### Crystals that contain silver, calculated density, formation energy and volume per atom

For 13 crystals that contain silver, density, formation energy and volume per atom were calculated with r2SCAN using the unnamed code. The results are listed below.

| crystal | density (g/cm³) | formation energy (eV/atom) | volume per atom (Å³) |
|---|---|---|---|
| Ag4Br3Cl (P-43m) | 4.971 | -0.53 | 29.5 |
| InAgS2 (I-42d) | 4.836 | -0.60 | 24.6 |
| AgAu (P3m1) | 14.538 | -0.04 | 17.4 |
| La2Ag17 (R-3m) | 9.316 | -0.10 | 19.8 |
| Cu2AgAu (I4/mmm) | 12.410 | 0.01 | 14.4 |
| AgPtW2 (Pmm2) | 17.781 | 0.27 | 15.7 |
| CoNi3Cu8Ag4 (P3m1) | 9.483 | 0.19 | 12.9 |
| LiY6Ag (P-6m2) | 4.690 | 0.11 | 28.7 |
| InAg (C2/m) | 8.838 | 0.01 | 20.9 |
| CuAgAuSn (Pmmm) | 11.650 | 0.06 | 17.4 |
| La2GaAg3O6 (C2/m) | 6.390 | -1.96 | 16.6 |
| MgAg2SnTe3S (Cc) | 5.199 | -0.44 | 30.9 |
| Sc2GaAg (P4/mmm) | 5.720 | -0.50 | 19.4 |

The highest density in the table belongs to AgPtW2 at 17.781 g/cm³, the lowest to LiY6Ag at 4.690 g/cm³. Crystals with a larger volume per atom mostly have a lower density.

Compare AgAu and CoNi3Cu8Ag4: AgAu has the larger volume per atom (17.4 Å³, 12.9 Å³), yet its density of 14.538 g/cm³ is higher than that of CoNi3Cu8Ag4, 9.483 g/cm³. AgAu has the larger volume per atom, yet it is denser than CoNi3Cu8Ag4. The reason is the mean atomic mass: 152.4 u for AgAu against 73.4 u for CoNi3Cu8Ag4. La2Ag17 and La2GaAg3O6 also break the tendency. La2Ag17 has the larger volume per atom of the two, 19.8 Å³ against 16.6 Å³, but its density of 9.316 g/cm³ is higher than the 6.390 g/cm³ of La2GaAg3O6. Although the atoms of La2Ag17 take up more room than those of La2GaAg3O6, La2Ag17 is the denser crystal. Its atoms are heavier on average, 111.1 u against 63.9 u, and this outweighs the larger volume. Of the crystals, 3 contain gold. Their density averages 12.866 g/cm³, against 7.722 g/cm³ for the remainder.